Let's start with the table. It holds the density, mean nearest-neighbour distance and density of states near the Fermi level of 9 crystals of space group Pmmm, all computed with r2SCAN in VASP.

| crystal | density (g/cm³) | mean nearest-neighbour distance (Å) | DOS within 0.2 eV of the Fermi level (states/eV per atom) |
|---|---|---|---|
| CdHg2SnS4 | 7.3 | 2.7595 | 0.2 |
| ZnPbB4 | 7.5 | 2.0827 | 0.2 |
| ZrHf2RuN4 | 11.1 | 2.2154 | 0.3 |
| Hf2TaNbSi4 | 9.4 | 2.6315 | 0.4 |
| Ti2TaVSi4 | 6.4 | 2.5407 | 0.5 |
| Hf2TiTaSi4 | 8.9 | 2.6219 | 0.5 |
| ZrMoSiGe | 7.2 | 2.6688 | 0.5 |
| Ti3VSi2Ge2 | 5.5 | 2.5757 | 0.6 |
| V2SiGe | 6.2 | 2.4965 | 0.7 |

If you scan the mean nearest-neighbour distance column, the top value belongs to CdHg2SnS4 with 2.7595 Å and the bottom value to ZnPbB4 with 2.0827 Å. Knowing the mean nearest-neighbour distance of a crystal here doesn't let you guess its density. There is no clear pattern between them.